Exercise: minimum direct gap and volume per atom for a set of crystals that contain sodium

In the table, 9 crystals that contain sodium appear with their minimum direct gap and volume per atom. Each value was calculated with PBE+SOC in SIESTA.

```
crystal,minimum direct gap (eV),volume per atom (Å³)
Ba2NaLiPd2H6 (P-3m1),1.734,15.598
RbNaH2 (P4/mmm),2.061,22.035
NaIF2 (R-3m),2.296,23.815
NaBrF2 (R-3m),2.728,19.519
NaClF2 (R-3m),2.986,16.729
NaBr (rock salt),4.047,27.430
NaH (rock salt),4.643,14.171
NaCl (rock salt),5.012,23.262
NaF (rock salt),5.997,13.104
```

At one end of the range stood NaF, with a minimum direct gap of 5.997 eV, the largest minimum direct gap in the table. At the other end stood Ba2NaLiPd2H6, with 1.734 eV. In this table, the minimum direct gap and the volume per atom showed no clear relation to each other. The series NaF 5.997 eV, NaCl 5.012 eV, NaBr 4.047 eV replaced a single element by the next one down its group, and each replacement lowered the minimum direct gap.